# Crystals with the rock-salt structure that contain antimony: calculated density and lattice parameter a

I calculated the density and lattice parameter a of 6 crystals with the rock-salt structure that contain antimony with LDA in SIESTA and list the results in the table below. Note on the mass column: these values follow from the formulas and were not computed.

| crystal | density (g/cm³) | a (Å) | mean atomic mass (u) |
|---|---|---|---|
| AlSb | 5.4 | 5.6760 | 74.37 |
| ScSb | 5.8 | 5.7586 | 83.36 |
| GaSb | 6.9 | 5.6888 | 95.74 |
| YSb | 6.3 | 6.0659 | 105.33 |
| InSb | 7.3 | 6.0003 | 118.29 |
| SnSb | 7.1 | 6.0755 | 120.23 |

InSb shows the highest density in the table, 7.3 g/cm³, while AlSb shows the lowest, 5.4 g/cm³. A higher mean atomic mass mostly goes along with a higher density in this set. An exception: YSb has a higher mean atomic mass than GaSb (105.33 u against 95.74 u), yet its density of 6.3 g/cm³ is lower than the 6.9 g/cm³ of GaSb. For YSb, the volume per atom is 27.9 Å³, compared with 23.0 Å³ for GaSb. As density is mean atomic mass over volume per atom, this larger volume explains why YSb is the less dense crystal even though its atoms are heavier. The series AlSb 5.4 g/cm³, GaSb 6.9 g/cm³, InSb 7.3 g/cm³ shows a steady rise in density from one member to the next.